Computed band gaps, crystals of space group I-42m

The table below lists the band gaps of 8 crystals of space group I-42m, which I calculated with LDA in GPAW. I did not relax the structures with the method used for these numbers. They were relaxed with PBE first. The mean atomic mass column comes straight from the formula, not from the calculations.

```
crystal     band gap (eV)  mean atomic mass (u)
Au3AsSe4              0.0                   123
Ag3AsSe4              0.0                    89
Cu3AsSe4              0.0                    73
Zn4TeSe2S             1.0                    72
BaSrHf2O6             3.7                    68
Ba6HfTiO10            2.7                    67
SrCaHf2O6             4.0                    58
MgZn3O4               1.2                    36
```

On the whole, the mean atomic mass is lower where the band gap is larger. One pair that does not fit is BaSrHf2O6 (band gap 3.7 eV, mean atomic mass 68 u) and MgZn3O4 (band gap 1.2 eV, mean atomic mass 36 u). The band gap of BaSrHf2O6 is larger, and still its mean atomic mass is higher. Mean band gap: 3.5 eV for the 3 crystals that contain hafnium, 0.4 eV for the others. With LDA, calculated band gaps tend to come out smaller than measured band gaps.